**Films that contain copper, calculated surface energy, electron affinity, ionisation energy and minimum direct gap**

The table below lists the surface energy, electron affinity, ionisation energy and minimum direct gap of 12 films that contain copper, all calculated with PBE in GPAW 26.7.0.

| crystal | crystal structure | film | surface energy (J/m²) | electron affinity (eV) | ionisation energy (eV) | minimum direct gap (eV) |
|---|---|---|---|---|---|---|
| AlIn2Cu3O6(100) | C2/m | 21.4 Å | 1.600 | 5.51 | 5.666 | 0.16 |
| Al2CuAgO4(11-20) | P-6m2 | 5.8 Å | 1.086 | 3.65 | 4.773 | 1.13 |
| AlCuS2(110) | I-42d | 9.4 Å | 0.486 | 4.05 | 5.548 | 1.73 |
| InCuSe2(110) | I-42d | 4.1 Å | 0.264 | 4.08 | 5.264 | 1.18 |
| GaCuSe2(110) | I-42d | 4.0 Å | 0.263 | 3.77 | 5.570 | 1.83 |
| GaCuTe2(110) | I-42d | 4.3 Å | 0.245 | 3.79 | 4.998 | 1.37 |
| NaCuO2(100) | C2/m | 11.5 Å | 0.229 | 5.13 | 5.507 | 0.80 |
| InCuSeS(11-20) | R3m | 4.0 Å | 0.213 | 4.05 | 5.452 | 1.40 |
| Cu3AgO2(0001) | R-3m | 6.2 Å | 0.184 | 4.46 | 5.460 | 1.06 |
| CuBiTeSe(010) | Pmc2_1 | 8.7 Å | 0.127 | 4.45 | 4.653 | 0.42 |
| CuI(10-10) | wurtzite | 3.7 Å | 0.066 | 2.93 | 4.658 | 1.72 |
| CuAgCl2(11-20) | P3m1 | 5.9 Å | −0.011 | 4.04 | 5.581 | 1.54 |

By and large, the minimum direct gap falls as the electron affinity rises. Crystals whose electron affinity is larger tend to have a minimum direct gap that is smaller. It does not hold for AlCuS2(110) against Al2CuAgO4(11-20): electron affinity 4.05 eV against 3.65 eV, but minimum direct gap 1.73 eV against 1.13 eV, so the minimum direct gap of AlCuS2(110) is larger. Of the crystals listed, 4 contain oxygen. Their mean minimum direct gap is 0.79 eV, whilst the others come to 1.40 eV.